**Computed minimum direct gaps of crystals of space group P-3m1**

We calculated minimum direct gaps for 12 crystals of space group P-3m1. The method was G0W0@LDA, and the program was ABINIT 10.8.3. All structures come from an earlier relaxation with PBEsol. The mean atomic mass comes directly from the formula, not from the calculations.

| crystal | mean atomic mass (u) | minimum direct gap (eV) |
|---|---|---|
| KTlBr2 | 100.82 | 4.9 |
| Sr3SO2 | 54.49 | 4.6 |
| KTlI2 | 124.32 | 4.4 |
| Sr3SeO2 | 62.30 | 3.1 |
| Be2CdN2 | 31.69 | 2.8 |
| Rb2PdC2 | 60.28 | 2.2 |
| SrMg2Sb2 | 75.95 | 2.1 |
| CaZn2P2 | 46.56 | 1.8 |
| Mg3Sb2 | 63.29 | 1.6 |
| K2PtC2 | 59.46 | 1.4 |
| CaMg2Bi2 | 101.33 | 1.1 |
| Sr3TeO2 | 70.41 | 1.0 |

For the minimum direct gap, Sr3TeO2 marks the low end of the table and KTlBr2 the high end. Knowing the minimum direct gap of a crystal here says little about its mean atomic mass.

The 3 crystals that contain potassium have a mean minimum direct gap of 3.6 eV. The others average 2.3 eV. The minimum direct gap decreases steadily along Sr3SO2 4.6 eV, Sr3SeO2 3.1 eV, Sr3TeO2 1.0 eV. Only one element changes, going down its group.